Crystals of space group P6_3/mmc: calculated formation energy, density of states near the Fermi level and density

This screening covered 10 crystals of space group P6_3/mmc. Their formation energy, density of states near the Fermi level and density were computed with PBEsol in CP2K and are collected in the table. The mean atomic mass is not a calculated result. It follows directly from the chemical formula.

| crystal | formation energy (eV/atom) | mean atomic mass (u) | DOS within 0.2 eV of the Fermi level (states/eV per atom) | density (g/cm³) |
|---|---|---|---|---|
| LuAl3 | -0.40 | 64.0 | 0.4 | 5.82 |
| BaPdSe3 | -0.90 | 96.1 | 0.4 | 6.25 |
| Ni2Si | -0.56 | 48.5 | 0.6 | 7.52 |
| Pd2Si | -0.55 | 80.3 | 0.5 | 9.53 |
| IrSiGe | 0.53 | 97.6 | 0.8 | 10.84 |
| Cr3Pt | 0.00 | 87.8 | 1.2 | 11.79 |
| AlW2C | -0.02 | 101.7 | 0.6 | 12.92 |
| Au2Sn | 0.02 | 170.9 | 0.3 | 14.06 |
| PdIrGe | -0.03 | 123.8 | 0.5 | 14.16 |
| Pt2Si | -0.45 | 139.4 | 0.4 | 15.83 |

LuAl3 and Pt2Si mark the lower and upper limits of the density, with 5.82 g/cm³ and 15.83 g/cm³ respectively. There is a general trend for the density and the mean atomic mass to rise together, although it does not hold for every crystal. The rule does not hold for every pair. Although Pd2Si has the higher density (9.53 g/cm³, compared with 6.25 g/cm³ for BaPdSe3), its mean atomic mass of 80.3 u is lower than the 96.1 u of BaPdSe3. For BaPdSe3 the volume per atom is 25.544 Å³, while for Pd2Si it is 13.989 Å³. This difference is why BaPdSe3 is the less dense crystal, even though its atoms are heavier. The density climbs without a break along Ni2Si 7.52 g/cm³, Pd2Si 9.53 g/cm³, Pt2Si 15.83 g/cm³, where one element is replaced by the one below it in the periodic table.